# Density, formation energy and mean nearest-neighbour distance of crystals of three elements

Calculations with MACE-MPA-0+D3(BJ) in MACE 0.3.16 gave the density, formation energy and mean nearest-neighbour distance of the 10 crystals of three elements listed here. The column of mean atomic masses was obtained from the formulas, not from the calculations.

| crystal | density (g/cm³) | mean atomic mass (u) | formation energy (eV/atom) | mean nearest-neighbour distance (Å) |
|---|---|---|---|---|
| Bi5Sb3Se12 (Pm) | 7.1 | 117.89 | -0.3788 | 2.761 |
| Cd3Se2S (Cmc2_1) | 5.3 | 87.87 | -0.6105 | 2.601 |
| HfSnS4 (P3m1) | 5.4 | 70.91 | -1.1261 | 2.556 |
| W2MoSi6 (C222) | 8.9 | 70.24 | -0.4937 | 2.527 |
| ScBiO3 (R3c) | 7.2 | 60.39 | -2.6123 | 2.118 |
| K3BrCl2 (P-6m2) | 2.3 | 44.68 | -2.0905 | 3.183 |
| Mg3Se2S (P3m1) | 2.9 | 43.82 | -1.3238 | 2.508 |
| NbAsO4 (Pmn2_1) | 4.2 | 38.64 | -2.0110 | 1.864 |
| ZrSiO4 (P-6m2) | 2.1 | 30.55 | -3.0379 | 1.710 |
| Li8SnO6 (P6_3cm) | 3.0 | 18.01 | -2.0310 | 1.950 |

The largest mean nearest-neighbour distance was calculated for K3BrCl2, at 3.183 Å, and the smallest mean nearest-neighbour distance for ZrSiO4, at 1.710 Å. Crystals with a larger mean nearest-neighbour distance tended to have a higher mean atomic mass as well. Compared with HfSnS4, K3BrCl2 had a larger mean nearest-neighbour distance, 3.183 Å against 2.556 Å, but a lower mean atomic mass, 44.68 u against 70.91 u, contrary to the tendency.